Data set of formation energy and volume per atom for crystals that contain oxygen

Here you will find calculated values of the formation energy and volume per atom for 9 crystals that contain oxygen. The calculations were done with PBE+D3(BJ) in CP2K 2026.2. The mean atomic mass depends only on the formula and is listed for reference, not as a calculated result.

```
crystal,formation energy (eV/atom),mean atomic mass (u),volume per atom (Å³)
CuBiO3 (R-3c),-0.70,64,13.55
Bi4AsBrO4 (C2/m),-0.83,105,19.52
K2SnPbO3 (C2),-1.37,65,21.34
Na6BrClO2 (P4/mmm),-1.56,29,18.30
Mg2Cd3O5 (I-4m2),-1.56,47,14.80
MgCdSn2O6 (R3),-1.71,47,12.54
AlH3O3 (P2_12_12_1),-1.79,11,6.67
SnSiO4 (C2),-1.90,35,17.27
ZnSiO3 (C2/m),-2.10,28,9.62
```

In most cases, a crystal whose volume per atom is larger also has a mean atomic mass that is higher, although there are exceptions. Not every pair follows the trend. Na6BrClO2, whose volume per atom is larger than that of CuBiO3 (18.30 Å³ versus 13.55 Å³), has a mean atomic mass of 29 u, which is lower than the 64 u found for CuBiO3. Calculations of this kind do not show whether all of these crystals can be made, and some of them exist only on paper.